**Aluminium-doped crystals, calculated density of states near the Fermi level, distance to the site's neighbours and substitution energy**

For 9 aluminium-doped crystals, density of states near the Fermi level, distance to the site's neighbours and substitution energy were calculated with PBE using the unnamed plane-wave code. The results are listed below.

| crystal | crystal structure | defect | DOS within 0.4 eV of the Fermi level (states/eV per atom) | mean distance to neighbours (Å) | substitution energy (eV) |
|---|---|---|---|---|---|
| Si3Sn | C2/m | Al-doped, cell of 32 atoms | 0.149 | 2.517 | −0.5 |
| W3MoSi8 | Cmmm | Al-doped, cell of 36 atoms | 0.159 | 2.653 | 0.1 |
| Cu3AuSn4 | P2/m | Al-doped, cell of 32 atoms | 0.357 | 2.658 | −0.1 |
| Ti3WSi8 | Amm2 | Al-doped, cell of 48 atoms | 0.404 | 2.627 | −0.2 |
| In | hcp | Al-doped, cell of 36 atoms | 0.486 | 3.312 | 0.5 |
| VFeB2 | Amm2 | Al-doped, cell of 28 atoms | 0.547 | 2.273 | 0.8 |
| MnZn | CsCl type | Al-doped, cell of 32 atoms | 0.663 | 2.628 | −0.2 |
| TiMoSi | Ima2 | Al-doped, cell of 24 atoms | 0.789 | 2.595 | 1.3 |
| La5Pb3 | P6_3/mcm | Al-doped, cell of 32 atoms | 1.126 | 3.561 | 1.1 |

- Knowing distance to the site's neighbours gives no clear indication of density of states near the Fermi level for these crystals.
- For Al-doped W3MoSi8 and Al-doped MnZn, distance to the site's neighbours is nearly equal at 2.653 Å and 2.628 Å, while density of states near the Fermi level differs clearly, 0.159 states/eV per atom against 0.663 states/eV per atom.
- Al-doped La5Pb3 has the largest distance to the site's neighbours, 3.561 Å, and Al-doped VFeB2 the smallest, 2.273 Å.

Energies are for neutral defects, referenced to the pure elements as the source and sink of atoms.